**Mean nearest-neighbour distance and effective electron mass of crystals that contain zinc**

With WC in SIESTA 5.4.2, the mean nearest-neighbour distance and effective electron mass were calculated for 9 crystals that contain zinc. The results are listed in the table.

```
crystal             mean nearest-neighbour distance (Å)  electron mass (mₑ)
ScZnAlO4 (R3m)                                    1.932                0.40
MgZn3O4 (Pm)                                      1.973                0.21
ZnGaTlO4 (R3m)                                    2.004                0.12
CaZnSO (Pmm2)                                     2.268                0.35
Na2ZnS2 (P2_1/c)                                  2.500                0.24
MgZn5Te3Se3 (P3m1)                                2.542                0.10
CaZnS2 (Pmmn)                                     2.574                0.46
Mg5ZnS6 (C2/m)                                    2.580                0.37
ZnTe (P6_422)                                     2.688                0.06
```

Of all entries, the mean nearest-neighbour distance of ZnTe is largest (2.688 Å). That of ScZnAlO4 is smallest (1.932 Å). For these crystals, the mean nearest-neighbour distance cannot be told from the effective electron mass. No clear relation is found.